Selected crystals that contain hafnium and their calculated volume per atom, elastic constant C33 and minimum optical phonon frequency

This table gives calculated values of the volume per atom, elastic constant C33 and minimum optical phonon frequency for 10 crystals that contain hafnium. The calculations used PBEsol and were carried out in the unnamed code.

| crystal | volume per atom (Å³) | C33 (GPa) | min. optical phonon at Γ (cm⁻¹) |
|---|---|---|---|
| Hf2TiVN4 (I4/mmm) | 10.4 | 632.00 | 130.8 |
| Hf2NbAlN4 (I-4m2) | 10.6 | 621.01 | 139.5 |
| Hf2TiCN2 (P-3m1) | 11.0 | 487.61 | 119.3 |
| HfSi4C5 (I-4) | 11.3 | 316.19 | 200.3 |
| Hf2WC3 (I4/mmm) | 11.4 | 655.25 | 129.3 |
| Mg2HfTiO6 (P4/mmm) | 12.1 | 362.39 | -303.2 |
| ZrHfC2 (P4/mmm) | 12.5 | 518.74 | 185.7 |
| Y4HfN5 (I4/m) | 13.6 | 400.70 | 62.5 |
| HfCo4Ge6 (I-42m) | 14.5 | 282.02 | 83.8 |
| Hf4BiAsP2 (P-6m2) | 19.5 | 222.00 | 76.1 |

A higher elastic constant C33 is, for the most part, accompanied by a smaller volume per atom. One deviation concerns ZrHfC2 and HfSi4C5. The elastic constant C33 is higher for ZrHfC2, at 518.74 GPa against 316.19 GPa, but the volume per atom of ZrHfC2, 12.5 Å³, is larger than that of HfSi4C5, 11.3 Å³. A further exception is found for Hf2WC3 and Hf2NbAlN4: Hf2WC3 has the higher elastic constant C33 of the two (655.25 GPa against 621.01 GPa), yet its volume per atom of 11.4 Å³ is larger than that of Hf2NbAlN4 (10.6 Å³). Taken as a group, the 4 crystals that contain nitrogen reach a mean elastic constant C33 of 535.33 GPa. The mean for the rest of the table is 392.76 GPa.

In the table of phonon frequencies, a negative value denotes an imaginary frequency, which indicates that the structure is not stable in this form.